### Table of maximum shift of a host atom, outward shift of the neighbours and defect formation energy: point defects in crystals that contain iron

For 6 point defects in crystals that contain iron, maximum shift of a host atom, outward shift of the neighbours and defect formation energy were calculated with PET-OMat-S in UPET, and the table gives the results.

| crystal | crystal structure | defect | max. shift of a host atom (Å) | mean outward shift of neighbours (Å) | defect formation energy (eV) |
|---|---|---|---|---|---|
| Fe3Sn | Fm-3m | Fe-on-Sn antisite, cell of 32 atoms | 0.17 | -0.167 | -0.4 |
| Fe2CoNi | P4/mmm | Ni-on-Co antisite, cell of 32 atoms | 0.04 | 0.002 | 0.2 |
| Fe3Ni | Cu3Au type | Fe-on-Ni antisite, cell of 32 atoms | 0.00 | 0.002 | 0.4 |
| MnFeNi | I4mm | Mn vacancy, cell of 53 atoms | 0.12 | -0.025 | 1.4 |
| FePd | NiAs type | Pd vacancy, cell of 35 atoms | 0.04 | -0.040 | 1.8 |
| FePdSi4 | R-3m | Pd vacancy, cell of 23 atoms | 0.16 | -0.064 | 2.7 |

The Fe-on-Sn antisite in Fe3Sn has the largest maximum shift of a host atom in the table, 0.17 Å. The smallest belongs to the Fe-on-Ni antisite in Fe3Ni, with 0.00 Å. Maximum shift of a host atom and outward shift of the neighbours tend to move in opposite directions in this table. The tendency fails for the Mn vacancy in MnFeNi and the Pd vacancy in FePd: maximum shift of a host atom 0.12 Å against 0.04 Å, outward shift of the neighbours -0.025 Å against -0.040 Å. The crystal with the larger maximum shift of a host atom, the Mn vacancy in MnFeNi, has the larger outward shift of the neighbours. The 3 crystals that contain nickel have a mean maximum shift of a host atom of 0.05 Å, the others one of 0.12 Å. Defect energies are for neutral defects, with atoms exchanged with the pure elements.